Please find below the formation energy, volume per atom and density of 12 crystals that contain nitrogen, which I calculated with MACE-MPA-0 in MACE 0.3.16. The mean atomic mass follows from the formula alone and was not calculated. Whether each of these crystals can be made is not something these calculations reveal, and a number of them exist only on paper.

\begin{tabular}{lrrrr}
\hline
crystal & formation energy (eV/atom) & volume per atom (Å³) & mean atomic mass (u) & density (g/cm³) \\
\hline
CsYCdN2 (P222) & -0.230 & 26.2 & 72 & 4.597 \\
Ga2In3AsN4 (R3m) & -0.027 & 16.5 & 61 & 6.175 \\
Hf4CN (Cmmm) & -0.990 & 16.0 & 123 & 12.828 \\
ZrHfN (Cmmm) & -1.274 & 15.9 & 95 & 9.880 \\
ScIn2N3 (Cmc2\_1) & -0.531 & 15.6 & 53 & 5.627 \\
ZrMoSiN (R3m) & -0.562 & 14.4 & 57 & 6.632 \\
YSc2In2N5 (C2/c) & -1.008 & 12.8 & 48 & 6.208 \\
Nb2V4N3 (C2/m) & -0.868 & 11.7 & 48 & 6.822 \\
Zr3VCN3 (Amm2) & -1.336 & 11.6 & 47 & 6.803 \\
Hf3TiNb2N6 (P-3m1) & -1.536 & 11.1 & 71 & 10.596 \\
Al2B4P3N3 (C2) & -0.290 & 10.6 & 19 & 3.028 \\
ZrTiVN3 (Imm2) & -1.465 & 10.3 & 39 & 6.252 \\
\hline
\end{tabular}

Crystals with a higher mean atomic mass tend, on the whole, to have a larger volume per atom as well. An exception can be seen in Hf3TiNb2N6, whose mean atomic mass (71 u) is higher than that of ScIn2N3 (53 u), while its volume per atom (11.1 Å³) is smaller than that of ScIn2N3 (15.6 Å³). A further exception concerns Hf4CN and CsYCdN2: Hf4CN has the higher mean atomic mass of the two (123 u against 72 u), yet its volume per atom is smaller than that of CsYCdN2 (16.0 Å³ against 26.2 Å³). Although the mean atomic mass of CsYCdN2 and that of Hf3TiNb2N6 are almost equal, at 72 u and 71 u, their volume per atom differs clearly: 26.2 Å³ against 11.1 Å³. The volume per atom is largest for CsYCdN2 and smallest for ZrTiVN3, at 26.2 Å³ and 10.3 Å³.